Calculated bulk moduli of crystals of space group P6_3/mmc

r2SCAN calculations in the unnamed plane-wave code give the bulk moduli of the 12 crystals of space group P6_3/mmc listed here. The mean atomic mass follows directly from each formula.

```
crystal,bulk modulus (GPa),mean atomic mass (u)
AlCr2C,204,35.7
Cr2GaC,204,46.4
V2GeC,197,46.6
SrO,75,51.8
MoN,370,55.0
TiAs,126,61.4
CuSe,73,71.3
MoRu3,319,99.8
WRu3,333,121.8
PtSb,137,158.4
Re,389,186.2
PtPb,105,201.1
```

Of all entries, Re has the highest bulk modulus (389 GPa) and CuSe the lowest (73 GPa). Sorting by mean atomic mass leaves the bulk modulus without any clear pattern.